Calculated maximum shift of a host atom and outward shift of the neighbours of point defects in crystals that contain aluminium

The values below are maximum shift of a host atom and outward shift of the neighbours of 10 point defects in crystals that contain aluminium, computed with PBEsol as implemented in VASP.

\begin{tabular}{lrrrr}
\hline
crystal & crystal structure & defect & max. shift of a host atom (Å) & mean outward shift of neighbours (Å) \\
\hline
AlGa2InP4 & R3m & P vacancy (next to 3 Al and 1 Ga), cell of 31 atoms & 0.397 & -0.11 \\
Al2GaB3N6 & Cm & B vacancy (site 2 of 3), cell of 35 atoms & 0.376 & 0.33 \\
AlGaInP3 & P3m1 & P vacancy (next to 1 Al and 3 Ga), cell of 23 atoms & 0.361 & -0.12 \\
Al2Ga5InN8 & I-4m2 & Ga vacancy (site 1 of 2), cell of 31 atoms & 0.275 & 0.22 \\
GaAlSb2 & P-4m2 & Sb-on-Al antisite, cell of 32 atoms & 0.274 & 0.26 \\
AlIn3O6 & R3 & Al-on-In antisite (site 1 of 3), cell of 40 atoms & 0.227 & -0.17 \\
Al4SbAs2P & Pmm2 & P-on-Sb antisite, cell of 32 atoms & 0.210 & -0.21 \\
Nb2AlC & P6\_3/mmc & Al-on-C antisite, cell of 32 atoms & 0.189 & 0.18 \\
Al3Ga2In2P7 & I-4m2 & In-on-Ga antisite, cell of 28 atoms & 0.141 & 0.13 \\
AlGa3Sb3As & R3m & Ga-on-Al antisite, −1.5\% biaxial strain in the (0001) plane, cell of 32 atoms & 0.009 & 0.00 \\
\hline
\end{tabular}

The largest maximum shift of a host atom in the table belongs to the P vacancy in AlGa2InP4 (0.397 Å), the smallest to the Ga-on-Al antisite in AlGa3Sb3As (0.009 Å). Across the table, knowing the outward shift of the neighbours of a crystal says little about its maximum shift of a host atom. Averaged over the 3 crystals that contain antimony, the maximum shift of a host atom is 0.164 Å, compared with 0.281 Å for the rest.